Table of mean nearest-neighbour distance, minimum direct gap and electron affinity for films with (110) faces that contain tellurium

For 10 films with (110) faces that contain tellurium, we calculated the mean nearest-neighbour distance, minimum direct gap and electron affinity with LDA in VASP, and the results are gathered in the table below.

| crystal | crystal structure | film | mean nearest-neighbour distance (Å) | minimum direct gap (eV) | electron affinity (eV) |
|---|---|---|---|---|---|
| BaTe(110) | – | 10 Å, Ba at the surface | 3.33 | 1.672 | 2.81 |
| BaSrTe2(110) | – | 10 Å, Sr at the surface | 3.25 | 1.754 | 3.03 |
| CaTe(110) | rock salt | 8.9 Å | 3.02 | 1.619 | 3.16 |
| ZnTe(110) | zinc blende | 4.2 Å | 2.53 | 2.312 | 3.23 |
| CdTe(110) | zinc blende | 11.3 Å | 2.75 | 1.258 | 4.12 |
| CsSc3Au2Te6(110) | C2/m | 12.0 Å | 2.80 | 0.544 | 4.45 |
| Sb4Te5Se(110) | C2/m | 7.1 Å | 2.77 | 0.483 | 4.49 |
| AgInTe2(110) | I-42d | 6.7 Å | 2.70 | 0.916 | 4.71 |
| BaPbTe2(110) | – | 10 Å, Pb at the surface | 3.18 | 0.810 | 4.80 |
| BaCdTe2(110) | – | 10 Å, Cd at the surface | 3.04 | 0.375 | 5.50 |

Crystals with a larger minimum direct gap mostly have a smaller electron affinity, although this is a tendency rather than a strict rule. Not every pair follows this. Although ZnTe(110) has a larger minimum direct gap than BaTe(110) (2.312 eV against 1.672 eV), its electron affinity is larger (3.23 eV against 2.81 eV). Among these crystals, BaCdTe2(110) has the largest electron affinity, at 5.50 eV, and BaTe(110) the smallest electron affinity, at 2.81 eV.